The following table gives calculated minimum direct gaps for 14 crystals that contain magnesium. The calculations used LDA and were carried out in Quantum ESPRESSO. Structural relaxation was done separately, with PBE, ahead of the calculations reported here. Note for newcomers: the mean atomic mass column comes from the chemical formula, not from the calculations.

```
crystal             minimum direct gap (eV)  mean atomic mass (u)
Mg2Pb3Se5 (I4/mmm)                      0.6                106.51
SrMgI4 (R-3m)                           2.0                103.25
CaMgTe4 (P2_1/c)                        1.4                 95.80
SrMgBr4 (R-3m)                          2.9                 71.92
MgPb2TeO6 (Fm-3m)                       2.1                 66.23
BaSrMgWO6 (F-43m)                       2.8                 52.91
Ba2MgTeO6 (Fm-3m)                       1.6                 52.26
MgZn2CdO4 (P3m1)                        0.5                 41.43
MgZn5O6 (Cm)                            1.0                 37.27
Mg2AlGaIn2O8 (Pm)                       2.2                 35.92
MgZnO2 (R3m)                            1.6                 30.42
MgZnO2 (P-4m2)                          1.8                 30.42
MgO (rock salt)                         4.4                 20.15
MgSiN2 (P-6m2)                          0.5                 20.10
```

Comparing the mean atomic mass column with the minimum direct gap column, we find no clear pattern between the two.

Calculations of this kind do not tell us whether all of these crystals can be made, and some of them exist only on paper.